Density and minimum optical phonon frequency across crystals of space group Fm-3m

We ran MACE-MPA-0 in MACE on 10 crystals of space group Fm-3m. What came out is the density and minimum optical phonon frequency you see in the table.

| crystal | density (g/cm³) | min. optical phonon at Γ (cm⁻¹) |
|---|---|---|
| Sr2FeH6 | 3.857 | 136.5 |
| Sr2ZrTiO6 | 5.061 | -140.8 |
| CaLaTi2O6 | 5.090 | -189.9 |
| Sr2MgReSe6 | 5.437 | -71.2 |
| La2TiFeO6 | 6.329 | -235.8 |
| Fe3Si | 7.251 | 191.6 |
| Ba2TaRuO6 | 7.836 | 116.0 |
| ZrTiPb2O6 | 7.902 | -139.4 |
| Fe3Rh | 8.758 | 187.5 |
| TaPb2BiO6 | 9.350 | -209.9 |

Which crystal has the highest density? That's TaPb2BiO6, at 9.350 g/cm³. The lowest belongs to Sr2FeH6, at 3.857 g/cm³. Compare the density with the minimum optical phonon frequency. There's no clear pattern in this table. Compare Ba2TaRuO6 and ZrTiPb2O6. The density is almost the same, 7.836 g/cm³ and 7.902 g/cm³. The minimum optical phonon frequency isn't: 116.0 cm⁻¹ against -139.4 cm⁻¹.

Let's read the phonon table. Any frequency below zero is an imaginary frequency. When one shows up, this form of the structure is not stable.